## Films that contain carbon: surface energy, mean nearest-neighbour distance and density of states near the Fermi level

This table lists surface energy, mean nearest-neighbour distance and density of states near the Fermi level for 8 films that contain carbon, all calculated with PBEsol in VASP.

```
crystal,crystal structure,film,surface energy (J/m²),mean nearest-neighbour distance (Å),DOS within 0.2 eV of the Fermi level (states/eV per atom)
Si2C(100),Imma,7.7 Å,1.4,1.7867,0.295
HfTiCN(110),P4/mmm,8.8 Å,1.7,2.1244,0.239
TiNbC2(110),P4/mmm,4.4 Å,1.9,2.1192,0.380
Nb3CN2(001),Immm,14.1 Å,2.1,2.1440,0.475
HfNb2CN2(001),Immm,4.7 Å,2.6,2.1553,0.502
TaC(11-20),WC type,9.1 Å,2.9,2.1615,0.550
Zr2HfCN2(10-10),P-3m1,11.2 Å,3.0,2.1703,0.325
Ta2C(001),Pbcn,8.1 Å,4.0,2.1145,0.755
```

Roughly speaking, crystals with a higher density of states near the Fermi level tend to have a higher surface energy too. Nb3CN2(001) and Zr2HfCN2(10-10) don't follow the trend. The density of states near the Fermi level of Nb3CN2(001) is 0.475 states/eV per atom, that of Zr2HfCN2(10-10) 0.325 states/eV per atom, yet Nb3CN2(001) has the lower surface energy: 2.1 J/m² against 3.0 J/m².